The 8 crystals of space group R3m in the table are listed with their mean nearest-neighbour distance, density of states near the Fermi level and elastic constant C33. These were obtained from calculations with LDA in SIESTA.

```
crystal   mean nearest-neighbour distance (Å)  DOS within 0.2 eV of the Fermi level (states/eV per atom)  C33 (GPa)
InBSbN                                 1.8843                                                      0.117      231.3
CaSiGe                                 2.6473                                                      0.225      139.0
SiPbBiSb                               2.7176                                                      0.335       98.0
NiPtTe2                                2.5324                                                      0.538       75.2
TaS2                                   2.4447                                                      0.732       72.2
NbS2                                   2.4512                                                      0.842       70.4
Zn2SbBr                                2.5743                                                      0.147       52.5
AlSbP2                                 2.4160                                                      0.171       50.1
```

Sorting by the elastic constant C33 does not give any clear pattern in the density of states near the Fermi level. The elastic constant C33 ranges from 50.1 GPa for AlSbP2 to 231.3 GPa for InBSbN.